Calculated with PBEsol in Quantum ESPRESSO 7.5, the formation energy, band gap and maximum atomic spin moment of 7 crystals of space group R3m that contain oxygen are summarized in the following table.

| crystal | formation energy (eV/atom) | band gap (eV) | max. spin moment of an atom (μB) |
|---|---|---|---|
| CoHgO2 | -0.4310 | 0.0 | 0.579 |
| Ba3Mn2IrO9 | -2.1428 | 0.0 | 2.237 |
| LiMg2Mn3O8 | -2.1470 | 0.0 | 2.208 |
| Ba3Mn2RhO9 | -2.1563 | 0.0 | 2.239 |
| Ba3Mn2RuO9 | -2.1947 | 0.0 | 2.245 |
| Sr3VMnO8 | -2.6675 | 1.0 | 1.376 |
| Ba3VMnO8 | -2.6722 | 1.1 | 1.372 |

Across the table, band gap and formation energy broadly move in opposite directions. Of all entries, CoHgO2 has the highest formation energy (-0.4310 eV/atom) and Ba3VMnO8 the lowest (-2.6722 eV/atom).